### Table of minimum optical phonon frequency and Debye temperature for crystals of two elements

Each row of the table is one of 10 crystals of two elements. The columns give the minimum optical phonon frequency and Debye temperature. All entries were obtained with r2SCAN in the unnamed code.

```
crystal    structure  min. optical phonon at Γ (cm⁻¹)  elastic Debye temperature (K)
ZrB2          P6/mmm                           454.41                            942
MoP2          Cmc2_1                           216.72                            641
ReO3       ReO3 type                           358.94                            611
Ta2Re3          R-3m                           143.71                            377
ReW3        P4_2/mmc                            86.48                            357
HfZn2    cubic Laves                           102.59                            332
BaO        NiAs type                            79.13                            267
Ta3Nb         P4/mmm                            97.80                            255
ThNi2    cubic Laves                            88.66                            254
ThPt3     Cu3Au type                            91.20                            200
```

The table shows a tendency. A higher minimum optical phonon frequency usually comes with a higher Debye temperature. Ta3Nb and ReW3 go against this tendency. Ta3Nb has the higher minimum optical phonon frequency, 97.80 cm⁻¹ against 86.48 cm⁻¹. Yet its Debye temperature is lower, 255 K against 357 K. ThPt3 and BaO likewise contradict the tendency. Of the two, ThPt3 has the higher minimum optical phonon frequency (91.20 cm⁻¹ versus 79.13 cm⁻¹). The Debye temperature of ThPt3 (200 K) is still lower than that of BaO (267 K).